Mean nearest-neighbour distance, minimum direct gap and electron affinity across a set of films with (100) faces that contain oxygen

The table lists mean nearest-neighbour distance, minimum direct gap and electron affinity for 8 films with (100) faces that contain oxygen. All values were calculated with PBEsol in the unnamed plane-wave code.

```
crystal         crystal structure    film  mean nearest-neighbour distance (Å)  minimum direct gap (eV)  electron affinity (eV)
SrBiIO2(100)                 Cmcm   8.8 Å                               2.4430                    1.136                   4.517
HfO2(100)                  P2_1/c  10.0 Å                               2.0271                    3.648                   3.646
YNbO4(100)                   P2_1  10.2 Å                               1.9863                    2.764                   4.067
ZrO2(100)                P4_2/nmc   3.6 Å                               1.9809                    3.632                   2.626
Li3SbO4(100)               I4/mmm  10.4 Å                               1.9803                    1.900                   4.027
ScHfTaO6(100)              P4_2nm   7.2 Å                               1.9499                    3.458                   4.309
ZnO(100)                 P4_2/mnm   8.3 Å                               1.8862                    1.107                   4.524
ThHfSi2O8(100)              I-4m2   3.4 Å                               1.7215                    3.778                   3.269
```

Of all crystals in the table, ZnO(100) has the largest electron affinity, with 4.524 eV. ZrO2(100) has the smallest, with 2.626 eV. The minimum direct gap and the electron affinity mostly move in opposite directions. Where the minimum direct gap is larger, the electron affinity is usually smaller. The tendency does not hold for every pair. For ScHfTaO6(100), the minimum direct gap is larger than for Li3SbO4(100) (3.458 eV and 1.900 eV), but the electron affinity is larger (4.309 eV and 4.027 eV). Compare HfO2(100) with ZrO2(100). Their minimum direct gap values, 3.648 eV and 3.632 eV, are nearly the same. Their electron affinity values, 3.646 eV and 2.626 eV, are clearly different.